The following table holds calculated values. It gives the formation energy and net spin moment per atom for 14 crystals of space group I-42m. The calculations used PBE in Quantum ESPRESSO.

| crystal | formation energy (eV/atom) | net moment per atom (μB) |
|---|---|---|
| NaMn2InTe4 | -0.3606 | 0.000 |
| LiMn2InTe4 | -0.3973 | 0.000 |
| Mn2InAgTe4 | -0.2198 | 0.000 |
| Mn2InCuTe4 | -0.2076 | 0.000 |
| LaTiAl2O6 | -2.9071 | 0.100 |
| Li4VMnCo2P4 | -0.6706 | 0.182 |
| La4MnFeRu2Si4 | -0.6415 | 0.199 |
| Li2Cu2MoS4 | -0.5302 | 0.221 |
| CaRu2PbO6 | -1.3518 | 0.349 |
| SrRu2PbO6 | -1.3632 | 0.356 |
| BaRu2PbO6 | -1.3329 | 0.381 |
| SrCaRu2O6 | -1.7784 | 0.385 |
| BaCaRu2O6 | -1.7344 | 0.392 |
| GeNi2O4 | -0.9331 | 0.571 |

Where the formation energy is higher, the net spin moment per atom is usually smaller. Compare GeNi2O4 with LaTiAl2O6. The formation energy is higher for GeNi2O4 (-0.9331 eV/atom against -2.9071 eV/atom). The net spin moment per atom is larger for GeNi2O4 (0.571 μB against 0.100 μB). This runs against the tendency. Consider the 4 crystals that contain indium. Their net spin moment per atom has a mean of 0.000 μB. The other crystals have a mean net spin moment per atom of 0.314 μB.

A calculated result does not prove that a crystal can be made. Some of these crystals exist only on paper.